Point defects in crystals that contain sulfur: maximum gap near the Fermi level, defect formation energy and maximum shift of a host atom

I ran r2SCAN+D3(BJ)-ATM calculations in the unnamed code on 7 point defects in crystals that contain sulfur, and the table below collects their maximum gap near the Fermi level, defect formation energy and maximum shift of a host atom.

```
crystal,crystal structure,defect,max. gap near the Fermi level (eV),defect formation energy (eV),max. shift of a host atom (Å)
Sc4SeS5,–,"S vacancy (site 3 of 5), sheet, cell of 29 atoms",1.63,3.0,2.2
In4SeS5,C2,"Se-on-S antisite (site 3 of 3), cell of 40 atoms",0.79,0.4,0.1
MoS2,P6_3/mmc,"S-on-Mo antisite, cell of 24 atoms",0.38,3.2,0.1
Hf5Se9S,P3m1,"Se vacancy (site 3 of 9), cell of 44 atoms",0.49,4.1,0.4
Mo2SeS3,Pm,"Mo vacancy (next to 4 S and 2 Se), cell of 35 atoms",0.57,7.0,0.2
In5AgSe4S4,P-42m,"Cu interstitial, cell of 29 atoms",0.37,0.7,3.9
ThSO,P4/nmm,"Cu interstitial, cell of 25 atoms",1.15,2.2,0.1
```

The maximum gap near the Fermi level is largest for the S vacancy in Sc4SeS5 and smallest for the Cu interstitial in In5AgSe4S4, at 1.63 eV and 0.37 eV respectively. Across this table, knowing the maximum gap near the Fermi level says little about the maximum shift of a host atom. Defect energies are for neutral defects, with atoms exchanged with the pure elements.